### Crystals of space group P3m1: minimum optical phonon frequency and formation energy

Calculated minimum optical phonon frequency and formation energy are given for 14 crystals of space group P3m1. The calculations used LDA and were run in GPAW.

```
crystal     min. optical phonon at Γ (cm⁻¹)  formation energy (eV/atom)
Hg3SeS2                                  21                     -0.2574
Cd3Te2Se                                 27                     -0.4069
CdHgS2                                   32                     -0.4850
Mg3Te2Se                                 32                     -0.9524
GaIn2SbAs2                               33                     -0.1459
ZnCdTeSe                                 33                     -0.4146
Ge7Sn                                    40                      0.0370
GaAlSb2                                  42                     -0.1386
AlInAs2                                  52                     -0.3142
Ga3As2P                                  55                     -0.3218
Si3Sn                                    66                      0.1355
Al3As2P                                  66                     -0.5099
GaAlP2                                   87                     -0.4914
LaYO3                                   124                     -3.8016
```

At the upper end of the minimum optical phonon frequency range is LaYO3 with 124 cm⁻¹. At the lower end is Hg3SeS2 with 21 cm⁻¹. No clear dependence of the formation energy on the minimum optical phonon frequency can be read from the table. A mean minimum optical phonon frequency of 28 cm⁻¹ is found for the 4 crystals that contain selenium, and one of 60 cm⁻¹ for the rest.